SIESTA calculations with LDA give the mean nearest-neighbour distance, surface energy, ionisation energy and electron affinity listed here for 11 films with (11-20) faces.

```
crystal         crystal structure   film  mean nearest-neighbour distance (Å)  surface energy (J/m²)  ionisation energy (eV)  electron affinity (eV)
NaSnP(11-20)               P6_3mc  7.7 Å                                2.632                  0.702                    3.69                     2.7
VTlC2(11-20)                  R3m  5.2 Å                                1.943                  1.663                    4.60                     4.5
ZnSiSb2(11-20)               P3m1  8.6 Å                                2.555                  0.545                    4.66                     4.5
InAs(11-20)              wurtzite  6.4 Å                                2.616                  0.638                    5.35                     4.3
MgSnCS(11-20)                 R3m  3.8 Å                                2.140                  0.671                    5.40                     4.5
ZnSiN2(11-20)                P3m1  6.1 Å                                1.747                  1.649                    5.57                     4.1
AlP(11-20)               wurtzite  9.7 Å                                2.331                  1.056                    5.75                     3.9
MgCdTe2(11-20)               P3m1  9.1 Å                                2.746                  0.373                    5.82                     3.6
Cd2TeSe(11-20)               P3m1  4.4 Å                                2.612                  0.341                    5.91                     3.5
Zn2SeS(11-20)                 R3m  7.9 Å                                2.305                  0.643                    6.02                     3.6
ZnSe(11-20)              wurtzite  6.0 Å                                2.396                  0.575                    6.06                     3.5
```

A lower surface energy is mostly found in crystals whose mean nearest-neighbour distance is larger. NaSnP(11-20) does not fit this trend. Its mean nearest-neighbour distance is larger than that of ZnSe(11-20) (2.632 Å against 2.396 Å), yet its surface energy is higher (0.702 J/m² against 0.575 J/m²). VTlC2(11-20) has the highest surface energy in the table, 1.663 J/m², and Cd2TeSe(11-20) the lowest, 0.341 J/m².